Listed are 11 crystals with the fluorite structure with their Fermi velocity and lattice parameter a, all computed at the r2SCAN+rVV10 level in VASP.

| crystal | mean Fermi velocity (×10⁵ m/s) | a (Å) |
|---|---|---|
| CoSi2 | 7.89 | 5.31 |
| CrSi2 | 7.44 | 5.68 |
| CuN2 | 6.92 | 3.35 |
| NiSi2 | 6.70 | 5.37 |
| AcH2 | 6.01 | 5.90 |
| PtW2 | 4.32 | 6.04 |
| CO2 | 4.15 | 4.45 |
| NiW2 | 4.01 | 5.73 |
| ZrSe2 | 3.30 | 6.57 |
| NiO2 | 2.67 | 4.65 |
| VO2 | 1.53 | 4.71 |

In this table, the lattice parameter a does not follow the Fermi velocity in any clear way. The Fermi velocity is highest for CoSi2 and lowest for VO2, at 7.89 ×10⁵ m/s and 1.53 ×10⁵ m/s. Averaged over the 3 crystals that contain silicon, the Fermi velocity is 7.34 ×10⁵ m/s. Over the others it is 4.11 ×10⁵ m/s.